Crystals that contain lanthanum and their mean nearest-neighbour distance, density and effective hole mass

We calculated the mean nearest-neighbour distance, density and effective hole mass of 15 crystals that contain lanthanum with r2SCAN in VASP. The results are collected in the table below.

| crystal | mean nearest-neighbour distance (Å) | density (g/cm³) | hole mass (mₑ) |
|---|---|---|---|
| La4LuSc3O12 (P-1) | 2.167 | 6.40 | 1.156 |
| La2AlCu3O6 (C2/m) | 1.930 | 5.49 | 2.446 |
| CsLaSe2 (R-3m) | 3.198 | 4.89 | 0.687 |
| LaSc2AlO6 (P-3m1) | 2.097 | 4.45 | 1.278 |
| LaI3 (P6_3/m) | 3.299 | 5.25 | 0.759 |
| La4TeSO4 (Cmmm) | 2.594 | 6.11 | 0.706 |
| LaGe2BiO6 (R-3m) | 2.009 | 5.27 | 3.802 |
| LaYIn2O6 (P3m1) | 2.268 | 6.76 | 5.677 |
| LaAl2BiO6 (P4/mmm) | 2.038 | 7.71 | 1.156 |
| NaLi2LaBi2 (P-3m1) | 2.988 | 6.34 | 0.271 |
| LaNbS4 (C2/c) | 2.457 | 4.23 | 0.501 |
| La2ZrS2N2 (P-6m2) | 2.510 | 5.31 | 0.340 |
| Ca2LaRuO6 (C2/m) | 2.083 | 4.96 | 3.200 |
| LiLaZrHfO6 (I-4) | 2.152 | 6.44 | 1.159 |
| NaLaZr2O6 (Pmma) | 2.158 | 5.39 | 1.845 |

Of all crystals in the table, LaYIn2O6 has the largest effective hole mass and NaLi2LaBi2 the smallest. As a rule of thumb for this table, the larger the effective hole mass, the smaller the mean nearest-neighbour distance. Not every pair of crystals follows it. The tendency does not hold for LaYIn2O6 and LaAl2BiO6. For LaYIn2O6, the effective hole mass is 5.677 mₑ and the mean nearest-neighbour distance is 2.268 Å. For LaAl2BiO6, they are 1.156 mₑ and 2.038 Å. So LaYIn2O6 has the larger effective hole mass but the larger mean nearest-neighbour distance.